Crystals of three elements compared by formation energy and volume per atom

Here are 8 crystals of three elements, each with its formation energy and volume per atom. None of these numbers is measured. They come from r2SCAN calculations that I ran in VASP.

```
crystal	formation energy (eV/atom)	volume per atom (Å³)
MgGaIn2 (I-4m2)	-0.02	22.3
Zn2SeS (Pmc2_1)	-0.90	21.1
In3Ag3Sn2 (Pmm2)	0.11	23.3
HfNbIr6 (Fm-3m)	-0.80	15.1
KZnF3 (cubic perovskite)	-2.85	13.3
Rb5Sr2Bi3 (I4/mmm)	-0.69	47.7
ZrSiO4 (P321)	-3.18	20.3
In2HgTe4 (Ama2)	-0.39	36.4
```

The volumes per atom range from 13.3 Å³ for KZnF3 up to 47.7 Å³ for Rb5Sr2Bi3. I see a general tendency for the volume per atom to be larger when the formation energy is higher. It is a tendency, not a law. MgGaIn2 and Rb5Sr2Bi3 break the pattern. With −0.02 eV/atom, MgGaIn2 has the higher formation energy (against −0.69 eV/atom for Rb5Sr2Bi3), while its volume per atom of 22.3 Å³ is smaller than the 47.7 Å³ of Rb5Sr2Bi3.